**Computed effective electron mass and volume per atom for a set of crystals that contain zinc**

For 14 crystals that contain zinc, the effective electron mass and volume per atom were calculated with PBE using VASP 6.6.1, and the results are collected in the table below.

```
crystal         structure  electron mass (mₑ)  volume per atom (Å³)
Zn2CdTeSe2           P3m1                0.06                27.634
HfZn2PbO6              R3                0.26                12.357
ZnCd2TeS2            Imm2                0.09                27.105
LiZnN               P-43m                0.14                10.384
Mg2Zn2TeSe2S      P-42_1m                0.15                25.740
ZnGeN2             P2_1/c                0.17                12.382
RbZn2BCl2O3           R32                0.49                22.548
Ba2ZnN2            I4/mmm                0.78                22.869
Mg2Zn2GeSn3O12         R3                0.24                11.400
MgZn5Sn2Te8          P3m1                0.64                33.641
ZnAl2P2I2              C2                0.46                28.494
Zn2Cd4Se3S3          P3m1                0.09                25.861
MgZn4CdO6            P3m1                0.14                13.050
Zn4TeSe2S            Ama2                0.10                24.101
```

No clear trend links the volume per atom to the effective electron mass across this set.

The densities here are likely to be slightly too low, since PBE usually gives volumes a little larger than measured.